The following data cover 17 point defects in crystals that contain titanium. For each crystal they give the defect formation energy and density of states near the Fermi level, calculated with PBEsol in Quantum ESPRESSO.

| crystal | crystal structure | defect | defect formation energy (eV) | DOS within 0.4 eV of the Fermi level (states/eV per atom) |
|---|---|---|---|---|
| ZrTiGe2 | Pmma | Ti vacancy, cell of 31 atoms | 1.85 | 0.57 |
| Ti3Al8Mo | Imm2 | Al vacancy (site 7 of 8), cell of 23 atoms | 1.74 | 0.56 |
| Ti4In2CN | P-3m1 | In vacancy, cell of 31 atoms | 2.46 | 0.53 |
| Ti3AlO6 | R3 | Ti vacancy (site 3 of 3), cell of 39 atoms | 1.77 | 0.52 |
| Ti2NO | R-3m | N vacancy, cell of 27 atoms | 3.95 | 0.52 |
| TiWO4 | P-42_1m | Ti-on-W antisite, cell of 24 atoms | -3.71 | 0.43 |
| ZrTi3N4 | Pm-3m | Ti vacancy, cell of 31 atoms | 3.60 | 0.41 |
| TiSi | Pnma | H interstitial, cell of 33 atoms | -0.03 | 0.40 |
| Hf2TiNbN4 | Pmmm | Ti-on-Nb antisite, cell of 32 atoms | -1.33 | 0.39 |
| ZrTiNbN3 | Imm2 | Zr-on-Ti antisite, cell of 30 atoms | -0.02 | 0.38 |
| Zr2HfTiN4 | I4/mmm | Ti-on-Hf antisite, cell of 32 atoms | 0.30 | 0.38 |
| Hf2Ti3CN4 | R3m | N interstitial, cell of 41 atoms | 3.33 | 0.33 |
| ZrHfTiN3 | P3m1 | Hf-on-Ti antisite, cell of 24 atoms | -0.05 | 0.33 |
| Ti5C2N3 | C2/m | N vacancy (site 2 of 2), cell of 29 atoms | 2.78 | 0.32 |
| Ti2CN | Amm2 | C vacancy (site 2 of 3), cell of 23 atoms | 0.78 | 0.32 |
| Hf2Ti2CN3 | R3m | Hf-on-Ti antisite (next to 6 N), cell of 32 atoms | -0.06 | 0.31 |
| ZrHf2TiN4 | R3m | Hf vacancy (site 1 of 2), cell of 31 atoms | 2.91 | 0.30 |

The defect formation energy and the density of states near the Fermi level do not appear to be related in any clear way in these data. The 12 crystals that contain nitrogen have a mean density of states near the Fermi level of 0.38 states/eV per atom. The remaining crystals average 0.50 states/eV per atom.